# Calculated band gap, formation energy and volume per atom of crystals that contain oxygen

The table below lists the band gap, formation energy and volume per atom of 11 crystals that contain oxygen, calculated with RPBE in VASP 6.6.1.

| crystal | structure | band gap (eV) | formation energy (eV/atom) | volume per atom (Å³) |
|---|---|---|---|---|
| BaCa2PbO | P4/mmm | 0.00 | -1.2939 | 28.483 |
| ZrSiO4 | P-3m1 | 4.01 | -2.7790 | 23.231 |
| SnSiO4 | P-3m1 | 1.72 | -1.7483 | 22.639 |
| Sc2TeO2 | I4/mmm | 0.16 | -2.5940 | 17.029 |
| BaSrHf2O6 | Cmmm | 3.65 | -3.2031 | 14.767 |
| KNbO3 | cubic perovskite | 1.49 | -2.3593 | 13.355 |
| ScFe2BiO6 | R3 | 1.01 | -1.6412 | 12.333 |
| SrMgTi2O6 | Fm-3m | 1.87 | -2.6333 | 12.097 |
| ZrHfSi2O8 | I-4m2 | 4.61 | -2.9856 | 11.310 |
| Ti2FeRuO6 | R3 | 0.00 | -1.9013 | 10.809 |
| Al2O3 | C2/m | 4.41 | -2.8238 | 9.845 |

The data indicate an inverse tendency: where the band gap is larger, the formation energy is mostly lower. An exception is SnSiO4: its band gap (1.72 eV) is larger than that of Sc2TeO2 (0.16 eV), yet its formation energy (-1.7483 eV/atom) is higher than that of Sc2TeO2 (-2.5940 eV/atom). Separating the 3 crystals that contain silicon from the others gives mean values of the band gap of 3.45 eV and 1.57 eV, respectively.

Band gaps calculated with RPBE are usually smaller than measured ones.